### Computed work function, density of states near the Fermi level and surface energy for films with (001) faces

Calculated with LDA in Quantum ESPRESSO, the work function, density of states near the Fermi level and surface energy of 15 films with (001) faces are summarized in the following table.

| crystal | crystal structure | film | work function (eV) | DOS within 0.2 eV of the Fermi level (states/eV per atom) | surface energy (J/m²) |
|---|---|---|---|---|---|
| TiVSi4(001) | P2/c | 11.5 Å | 4.9 | 0.54 | 2.328 |
| HfN(001) | rock salt | 8.9 Å | 2.6 | 0.45 | 1.964 |
| TiN(001) | rock salt | 10.4 Å | 3.2 | 0.41 | 1.703 |
| VO2(001) | rutile | 8.2 Å | 5.0 | 0.51 | 1.501 |
| VNi2(001) | Immm | 3.7 Å | 5.4 | 1.99 | 3.379 |
| Co4Cu(001) | Immm | 18.2 Å | 4.9 | 1.02 | 3.196 |
| ZrS(001) | P4/nmm | 21.4 Å | 3.6 | 0.57 | 0.516 |
| Ti3O5(001) | Cmcm | 9.7 Å | 3.5 | 0.46 | 1.336 |
| TaNb2CN2(001) | Immm | 14.0 Å | 3.7 | 0.45 | 2.228 |
| Ta2VC3(001) | Immm | 13.7 Å | 4.4 | 0.59 | 4.046 |
| VSi2(001) | Fddd | 10.4 Å | 4.4 | 0.78 | 2.380 |
| WSiGe(001) | Cmcm | 11.5 Å | 4.6 | 0.61 | 2.307 |
| TiSi2(001) | Cmcm | 5.3 Å | 4.7 | 0.51 | 2.060 |
| PdSe2(001) | Pa-3 | 6.1 Å | 5.2 | 0.25 | 0.431 |
| Pt(001) | fcc | 3.9 Å | 6.1 | 1.82 | 2.454 |

VNi2(001) shows the highest density of states near the Fermi level in the set, 1.99 states/eV per atom, and PdSe2(001) the lowest, 0.25 states/eV per atom. A higher surface energy is, for most entries, accompanied by a higher density of states near the Fermi level. One departure from this trend involves TaNb2CN2(001) and ZrS(001): although the surface energy of TaNb2CN2(001) is higher (2.228 J/m² versus 0.516 J/m²), its density of states near the Fermi level, 0.45 states/eV per atom, is lower than that of ZrS(001), 0.57 states/eV per atom.